For 10 films with (010) faces that contain oxygen I calculated the band gap and electron affinity with HSE06@PBE, using GPAW. The results are in the table. The crystal structures had been relaxed with PBE before these calculations.

```
crystal       crystal structure    film  band gap (eV)  electron affinity (eV)
PbCO3(010)                 Pnma   5.2 Å          5.432                    2.48
GeSnO4(010)              Pmn2_1   9.3 Å          3.003                    6.48
AlInO3(010)                  Cc  12.3 Å          3.705                    4.15
ZrO2(010)                Pca2_1  15.3 Å          5.080                    3.11
ZrHfO4(010)                Pmmn   7.2 Å          5.472                    1.70
ZnWO4(010)                 P2/c   5.8 Å          5.207                    3.47
TaNbO5(010)              P2_1/m   5.8 Å          4.302                    3.14
Ag2O3(010)                 Fdd2  13.0 Å          1.195                    6.68
Si2N2O(010)              Cmc2_1  11.1 Å          4.533                    2.99
Li2PdO2(010)               Immm   3.8 Å          3.178                    1.99
```

Crystals with a larger band gap mostly had a smaller electron affinity. One exception was ZnWO4(010): its band gap was larger than that of Li2PdO2(010) (5.207 eV against 3.178 eV), yet its electron affinity was larger (3.47 eV against 1.99 eV).